## Computed values of maximum gap near the Fermi level, distance to the site's neighbours and substitution energy for magnesium-doped crystals

In the following table I have gathered the maximum gap near the Fermi level, distance to the site's neighbours and substitution energy of 8 magnesium-doped crystals, which were obtained from r2SCAN+rVV10 calculations carried out in the unnamed plane-wave code.

```
crystal	crystal structure	defect	max. gap near the Fermi level (eV)	mean distance to neighbours (Å)	substitution energy (eV)
MoSe2	P6_3/mmc	Mg-doped, cell of 24 atoms	0.407	2.60	3.1
GeSb4Te7	P-3m1	Mg-doped, cell of 48 atoms	0.421	2.99	-1.5
Ga2In6As7P	Pm	Mg-doped, cell of 32 atoms	0.457	2.57	0.2
HfS2	CdI2 type	Mg-doped, cell of 27 atoms	1.387	2.58	4.2
Ga3InP4	Amm2	Mg-doped, cell of 32 atoms	1.422	2.45	0.3
MnNiF6	R-3	Mg-doped, cell of 32 atoms	1.424	1.96	1.2
Hf3N4	I-43d	Mg-doped, cell of 56 atoms	1.502	2.36	4.7
ScAl2In3N6	P31m	Mg-doped, cell of 36 atoms	1.917	2.06	0.0
```

The two ends of the range of maximum gap near the Fermi level are Mg-doped ScAl2In3N6, with the largest maximum gap near the Fermi level of 1.917 eV, and Mg-doped MoSe2, with the smallest maximum gap near the Fermi level of 0.407 eV. There is a tendency in the table for a larger maximum gap near the Fermi level to go together with a smaller distance to the site's neighbours, even if not every crystal fits it. Not all crystals fit this pattern, as the case of Mg-doped GeSb4Te7 and Mg-doped MoSe2 shows: the maximum gap near the Fermi level of Mg-doped GeSb4Te7 is larger (0.421 eV against 0.407 eV), while its distance to the site's neighbours is larger (2.99 Å against 2.60 Å). Mg-doped Ga3InP4 and Mg-doped MnNiF6 have nearly the same maximum gap near the Fermi level (1.422 eV and 1.424 eV), but their distance to the site's neighbours differs clearly, being 2.45 Å for Mg-doped Ga3InP4 and 1.96 Å for Mg-doped MnNiF6. The defect energies refer to neutral defects, where atoms are exchanged with the pure elements.